## Surface energy and work function for films with (001) faces

Listed below are 18 films with (001) faces with their surface energy and work function, all calculated with PBEsol in VASP.

```
crystal,crystal structure,film,surface energy (J/m²),work function (eV)
ScB12(001),Fm-3m,3.7 Å,3.912,5.9
PdSeS(001),P2_1/c,11.3 Å,0.692,5.1
TiMoSi4(001),P2/c,8.9 Å,2.086,4.8
FeSi(001),P2_13,4.4 Å,2.546,4.6
CrGe(001),P2_13,4.7 Å,1.417,4.5
TaNi3(001),Pmmn,9.0 Å,2.876,4.5
AuSn2(001),I4/mmm,6.5 Å,0.363,4.4
MnTe2(001),Pa-3,6.3 Å,0.456,4.4
CoO(001),rock salt,6.2 Å,0.723,4.3
YP(001),rock salt,22.4 Å,0.844,4.2
W(001),bcc,6.3 Å,4.337,4.2
In(001),fcc,7.0 Å,0.436,4.2
ZrPt(001),Cmcm,12.8 Å,2.119,4.1
ZrSi(001),Pnma,5.3 Å,2.492,4.0
TiNiGe(001),Pnma,10.6 Å,2.619,4.0
ScN(001),rock salt,11.2 Å,1.339,3.6
BaSn(001),Cmcm,9.5 Å,0.601,3.0
Li9Al4(001),P-1,15.4 Å,0.763,2.9
```

Among all entries, ScB12(001) shows the largest work function (5.9 eV) and Li9Al4(001) the smallest (2.9 eV). No clear relation between work function and surface energy appears in this table.